For 8 crystals that contain oxygen, the density of states near the Fermi level and volume per atom were calculated with TPSS using VASP, and the results are collected in the following table.

| crystal | structure | DOS within 0.2 eV of the Fermi level (states/eV per atom) | volume per atom (Å³) |
|---|---|---|---|
| ZrO | P-62m | 0.041 | 12.89 |
| MnO | wurtzite | 0.070 | 13.61 |
| K2WSnO6 | P4/mmm | 0.087 | 13.09 |
| TaRuPb2O6 | P4/mmm | 0.244 | 12.96 |
| Sr2TiIrO6 | P4/mmm | 0.386 | 12.31 |
| TaNb2CO2 | Cm | 0.524 | 11.44 |
| CrPbO3 | cubic perovskite | 0.562 | 11.37 |
| Ba3GaO | Pm-3m | 0.976 | 31.82 |

The density of states near the Fermi level and the volume per atom do not appear to be related in any consistent way for these crystals.